## Calculated densities of states near the Fermi level of crystals of two elements

We calculate the densities of states near the Fermi level of 11 crystals of two elements. We use LDA and run the calculations in FLEUR MaX-R8.1. The table below shows the results. r2SCAN provides the relaxed structures. The calculations here start from them. The column of mean atomic mass needs no calculation. The formula determines it.

| crystal | structure | DOS within 0.2 eV of the Fermi level (states/eV per atom) | mean atomic mass (u) |
|---|---|---|---|
| NbN | WC type | 0.1 | 53 |
| Nb4Al3 | P6/mmm | 1.0 | 65 |
| V3Pb | P6_3/mmc | 1.4 | 90 |
| HfN | NiAs type | 0.3 | 96 |
| AlPd7 | Fm-3m | 1.4 | 96 |
| ZrAg | R-3m | 1.1 | 100 |
| AuSn4 | Ccce | 0.5 | 134 |
| Ag5Au4 | I4/mmm | 0.3 | 147 |
| AgPt3 | Cu3Au type | 0.9 | 173 |
| PtIr | R-3m | 1.3 | 194 |
| Au7W | Fm-3m | 1.2 | 195 |

The density of states near the Fermi level neither rises nor falls in any clear way with the mean atomic mass here.